I calculated the extinction coefficient at 193 nm, median optical transition energy and reflectance at 589 nm of 8 crystals with the cubic perovskite structure with r2SCAN (shifted to the G0W0@r2SCAN gap), using VASP, and collected the results in the table below.

\begin{tabular}{lrrr}
\hline
crystal & extinction coefficient at 193 nm & median optical transition energy (eV) & reflectance at 589 nm (\%) \\
\hline
PbTiO3 & 1.5 & 7.1 & 20.21 \\
HfPbO3 & 1.5 & 7.0 & 18.29 \\
PbZrO3 & 1.7 & 6.6 & 19.21 \\
NaCdF3 & 0.0 & 15.7 & 2.14 \\
RbCdF3 & 0.0 & 18.0 & 3.17 \\
CsCdF3 & 0.0 & 16.3 & 4.07 \\
SnPbO3 & 1.3 & 7.6 & 15.51 \\
KCdF3 & 0.0 & 17.5 & 2.72 \\
\hline
\end{tabular}

On the whole, a higher reflectance at 589 nm goes with a higher extinction coefficient at 193 nm in this table. Compare PbTiO3 with PbZrO3. With 20.21 % against 19.21 %, PbTiO3 has a higher reflectance at 589 nm, yet its extinction coefficient at 193 nm of 1.5 is lower than the 1.7 of PbZrO3.